I've put the density of states at the Fermi level, work function and surface energy of 8 films that contain cobalt into the table below. The figures come from PBEsol calculations run in the unnamed plane-wave code.

```
crystal        crystal structure    film  DOS at the Fermi level (states/eV per atom)  work function (eV)  surface energy (J/m²)
CoNiB2(100)               Pmn2_1   5.9 Å                                         0.63                 5.3                  3.166
Co2NiSi6(100)             I4/mmm   7.5 Å                                         0.55                 5.1                  1.880
Co3Se4(001)                 C2/m  15.8 Å                                         0.78                 5.1                  1.282
CoRh(010)                   Amm2   5.5 Å                                         1.66                 5.0                  2.770
MnFe2Co(110)              P4/mmm   3.9 Å                                         1.50                 4.9                  2.962
CoPdSi2(001)                P2_1   4.6 Å                                         0.37                 4.8                  1.201
VCoCu(010)                  Imm2   3.5 Å                                         1.27                 4.6                  2.909
CoB(100)                    Pnma  10.2 Å                                         0.43                 4.4                  3.533
```

The density of states at the Fermi level ranges from 0.37 states/eV per atom for CoPdSi2(001) up to 1.66 states/eV per atom for CoRh(010). There is no obvious link between the work function and the density of states at the Fermi level here.